### On the formation energy and minimum direct gap of crystals of three elements

For 17 crystals of three elements, the formation energy and minimum direct gap were calculated with r2SCAN using VASP, and the results are gathered in the following table.

| crystal | formation energy (eV/atom) | minimum direct gap (eV) |
|---|---|---|
| LuYO3 (P2_1/m) | −3.937 | 5.1 |
| YAl3O6 (R3) | −3.427 | 5.9 |
| TaAlO4 (I4_1md) | −3.208 | 3.2 |
| HfSiO4 (P-4m2) | −2.899 | 3.3 |
| Zr2GeO6 (C222) | −2.855 | 5.2 |
| NbVO5 (Pmn2_1) | −2.693 | 2.3 |
| LuSiO (R-3m) | −2.349 | 1.3 |
| Mg3Cd2O5 (Immm) | −2.255 | 2.4 |
| YScN2 (P4/mmm) | −2.035 | 0.4 |
| Zr3TiS8 (Pmm2) | −1.624 | 1.4 |
| SiPbO4 (F-43m) | −1.621 | 1.3 |
| Zr4HfS10 (R-3m) | −1.510 | 0.4 |
| Zn5Se2S3 (Cm) | −0.921 | 2.3 |
| TaAlPt (half-Heusler) | −0.789 | 0.8 |
| Al2SbAs (Pmn2_1) | −0.417 | 1.2 |
| GeSnTe2 (Cm) | −0.137 | 0.6 |
| Si5SnC6 (C2) | −0.132 | 1.8 |

Taken as a group, the 9 crystals that contain oxygen show a mean minimum direct gap of 3.3 eV, compared with 1.1 eV for the others. As a rough tendency, rather than a strict rule, the formation energy is lower for those crystals whose minimum direct gap is larger. The comparison between Si5SnC6 and YScN2 does not fit this picture. The minimum direct gap of Si5SnC6 is 1.8 eV, larger than the 0.4 eV of YScN2, but the formation energy of Si5SnC6 is higher, at −0.132 eV/atom compared with −2.035 eV/atom. Another case runs against the trend. Although the minimum direct gap of Zn5Se2S3 is larger than that of LuSiO (2.3 eV versus 1.3 eV), the formation energy of Zn5Se2S3 is higher, at −0.921 eV/atom compared with −2.349 eV/atom.